### Crystals of space group Cm that contain phosphorus: Young's modulus, band gap and mean nearest-neighbour distance

The following table brings together 7 crystals of space group Cm that contain phosphorus, with Young's modulus, band gap and mean nearest-neighbour distance for each, as calculated with PBEsol in the unnamed program.

```
crystal       Young's modulus (GPa)  band gap (eV)  mean nearest-neighbour distance (Å)
Ga7AsP6                         128          1.393                               2.3592
In7AsP6                          81          0.400                               2.5502
Al3GaIn2P6                      106          1.336                               2.3847
Al2B4Sb2AsP3                    178          0.312                               2.1171
Al7AsP6                         114          1.356                               2.3729
Al3In5As4P4                      86          0.637                               2.4731
Al2Ga2SbAs2P                     98          0.516                               2.4321
```

At one end of the range stands Al2B4Sb2AsP3, whose Young's modulus of 178 GPa is the highest here. At the other end is In7AsP6, with 81 GPa. Arranged by mean nearest-neighbour distance, the crystals fall into exactly the reverse of the sequence they take when arranged by Young's modulus. When only one element changes, down a group of the periodic table, the Young's modulus goes up at some steps and down at others: Al7AsP6 114 GPa, Ga7AsP6 128 GPa, In7AsP6 81 GPa. A mean Young's modulus of 91 GPa for the 3 crystals that contain indium stands against 130 GPa for all the others.